For 10 crystals of space group R3m that contain selenium, volume per atom and band gap were computed. The method was LDA, and the program was SIESTA. The table shows the results. The mean atomic mass is not a calculated result. It follows from the formula.

<table>
<tr><th>crystal</th><th>mean atomic mass (u)</th><th>volume per atom (Å³)</th><th>band gap (eV)</th></tr>
<tr><td>Mo4Se7S</td><td>80.7</td><td>19.3</td><td>0.69</td></tr>
<tr><td>WTeSe</td><td>130.1</td><td>22.0</td><td>0.69</td></tr>
<tr><td>ZnSe</td><td>72.2</td><td>22.2</td><td>1.38</td></tr>
<tr><td>ScGe2BiSe5</td><td>88.2</td><td>24.4</td><td>0.00</td></tr>
<tr><td>HgSnTeSe</td><td>131.5</td><td>26.1</td><td>0.00</td></tr>
<tr><td>GeSnTeSe</td><td>99.5</td><td>26.3</td><td>0.24</td></tr>
<tr><td>ZnCdTeSe</td><td>96.1</td><td>27.8</td><td>0.72</td></tr>
<tr><td>HgCdSe2</td><td>117.7</td><td>27.9</td><td>0.00</td></tr>
<tr><td>AlTlTeSe</td><td>109.5</td><td>29.2</td><td>0.00</td></tr>
<tr><td>Mg2TeSe</td><td>63.8</td><td>29.3</td><td>1.73</td></tr>
</table>

A larger band gap mostly goes with a lower mean atomic mass. Compare WTeSe and ScGe2BiSe5. For WTeSe, the band gap is 0.69 eV, for ScGe2BiSe5 it is 0.00 eV. So the band gap of WTeSe is larger. But the mean atomic mass of WTeSe, 130.1 u, is higher than that of ScGe2BiSe5, 88.2 u.

LDA usually gives band gaps below the measured values. LDA usually gives volumes slightly smaller than measured. Densities are therefore slightly too high.